The following table gives calculated values of minimum optical phonon frequency, formation energy and density for 6 crystals of space group P-6m2. The calculations were carried out in the unnamed plane-wave code at the PBE level.

| crystal | min. optical phonon at Γ (cm⁻¹) | formation energy (eV/atom) | density (g/cm³) |
|---|---|---|---|
| LiY6Sc | -26 | 0.10 | 4.02 |
| ZnIn2GeO6 | 67 | -1.40 | 6.17 |
| TiMo2N3 | 97 | -0.75 | 7.83 |
| TaNb2C3 | 79 | -0.21 | 9.59 |
| CuAuSn2 | 45 | -0.12 | 9.61 |
| NiIr11 | 24 | 0.07 | 21.02 |

As a rule, though not without exceptions, the crystals with a higher formation energy are those with a lower minimum optical phonon frequency. Not all crystals follow the trend, as TiMo2N3 and ZnIn2GeO6 show. The formation energy is higher for TiMo2N3 (-0.75 eV/atom versus -1.40 eV/atom), but the minimum optical phonon frequency of TiMo2N3, 97 cm⁻¹, is higher than that of ZnIn2GeO6, 67 cm⁻¹. Within the table, TiMo2N3 has the highest minimum optical phonon frequency, at 97 cm⁻¹, while LiY6Sc has the lowest, at -26 cm⁻¹. For the phonon frequencies tabulated below, a negative sign marks an imaginary frequency. Such a frequency signals that the structure, in the form used for the calculation, is not stable.